We start with a table of 12 crystals of space group R3. Its columns show the mean nearest-neighbour distance and longitudinal speed of sound, each calculated with UPET at the PET-OMat-S level.

| crystal | mean nearest-neighbour distance (Å) | longitudinal speed of sound (km/s) |
|---|---|---|
| LaScBi2O6 | 2.22 | 3.9 |
| Pt4BiSb7 | 2.72 | 3.9 |
| ScTiBi2O6 | 2.09 | 4.7 |
| Ru4Ge3Sn | 2.51 | 4.9 |
| Ni3SeS | 2.28 | 5.2 |
| ScFe2BiO6 | 2.04 | 5.9 |
| Al2RuBiO6 | 1.95 | 6.1 |
| HfZnFe2O6 | 2.00 | 6.2 |
| VZn2BO6 | 1.67 | 6.4 |
| VCuGe2O6 | 1.92 | 6.9 |
| ScFe2RuO6 | 2.01 | 7.2 |
| Ti2ZnNiO6 | 1.92 | 7.3 |

Of the crystals in the table, Pt4BiSb7 has the largest mean nearest-neighbour distance, at 2.72 Å, and VZn2BO6 has the smallest, at 1.67 Å. The longitudinal speed of sound and the mean nearest-neighbour distance tend to move in opposite directions in this table, although not without exception. Compared with LaScBi2O6, Ru4Ge3Sn has the higher longitudinal speed of sound (4.9 km/s against 3.9 km/s), yet its mean nearest-neighbour distance of 2.51 Å is larger than the 2.22 Å of LaScBi2O6.